### Calculated surface energy and mean nearest-neighbour distance of films with (11-20) faces that contain carbon

We calculated the surface energy and mean nearest-neighbour distance of 15 films with (11-20) faces that contain carbon with MACE-MPA-0, using MACE, and the results are collected in the following table.

| crystal | crystal structure | film | surface energy (J/m²) | mean nearest-neighbour distance (Å) |
|---|---|---|---|---|
| TiTaC2(11-20) | R-3m | 6.2 Å | 3.08 | 2.0683 |
| ZrHfCN(11-20) | R3m | 8.1 Å | 2.87 | 2.1952 |
| Ti2C(11-20) | R-3m | 7.7 Å | 2.84 | 2.0477 |
| HfMoC(11-20) | P3m1 | 4.7 Å | 2.53 | 2.0873 |
| ZrWC2(11-20) | P-6m2 | 9.1 Å | 2.51 | 2.1331 |
| TaC(11-20) | WC type | 10.7 Å | 2.32 | 2.1889 |
| TiSiC2(11-20) | R3m | 9.6 Å | 1.87 | 1.8837 |
| Si3SnC4(11-20) | P3m1 | 8.0 Å | 1.71 | 1.8835 |
| Al2CS(11-20) | R3m | 3.4 Å | 0.82 | 1.9261 |
| Ga2CO(11-20) | R3m | 9.9 Å | 0.79 | 1.9352 |
| Si3C(11-20) | P3m1 | 3.4 Å | 0.77 | 1.9102 |
| GeSn2C(11-20) | R3m | 3.9 Å | 0.60 | 2.2586 |
| Si2GeC(11-20) | P3m1 | 10.4 Å | 0.59 | 2.0163 |
| In2CS(11-20) | P3m1 | 7.6 Å | 0.54 | 2.2528 |
| K2PtC2(11-20) | P-3m1 | 7.6 Å | 0.35 | 2.0662 |

The highest surface energy in the table is that of TiTaC2(11-20), at 3.08 J/m², whereas K2PtC2(11-20), at 0.35 J/m², has the lowest. Within this set, the surface energy does not vary in any consistent way with the mean nearest-neighbour distance. For TiTaC2(11-20) and K2PtC2(11-20), the mean nearest-neighbour distance is almost equal (2.0683 Å and 2.0662 Å), but the surface energy is 3.08 J/m² and 0.35 J/m², respectively.